We begin with a table of 10 crystals of space group Pmm2. It shows the estimated Vickers hardness, mean nearest-neighbour distance and Poisson's ratio of each crystal, calculated in SevenNet with SevenNet-l3i5.

| crystal | estimated Vickers hardness (GPa) | mean nearest-neighbour distance (Å) | Poisson's ratio |
|---|---|---|---|
| Si7C | 7.1 | 2.151 | 0.285 |
| Si7Ge | 7.0 | 2.376 | 0.279 |
| Si7Sn | 5.9 | 2.403 | 0.275 |
| SiGe | 5.9 | 2.402 | 0.288 |
| Al4SbAsP2 | 4.8 | 2.451 | 0.294 |
| In4SbAsP2 | 3.5 | 2.650 | 0.287 |
| Al3GaSb2As2 | 3.5 | 2.565 | 0.319 |
| Al3InSb2As2 | 3.1 | 2.597 | 0.332 |
| Al2In2Sb3P | 3.0 | 2.619 | 0.315 |
| Al2In2Sb3As | 2.6 | 2.667 | 0.329 |

Among these crystals, the Poisson's ratio is highest for Al3InSb2As2 and lowest for Si7Sn, with values of 0.332 and 0.275 respectively. There is a general tendency for the estimated Vickers hardness to be lower where the Poisson's ratio is higher. The trend does not hold for Si7C and Si7Sn. Although the Poisson's ratio of Si7C is higher (0.285 compared with 0.275), its estimated Vickers hardness of 7.1 GPa is higher than the 5.9 GPa of Si7Sn. A similar Poisson's ratio does not imply a similar estimated Vickers hardness, as SiGe (0.288, 5.9 GPa) and In4SbAsP2 (0.287, 3.5 GPa) show. It is useful to divide the table into two groups. For the 5 crystals that contain aluminium, the mean Poisson's ratio is 0.318. For the other crystals it is 0.283.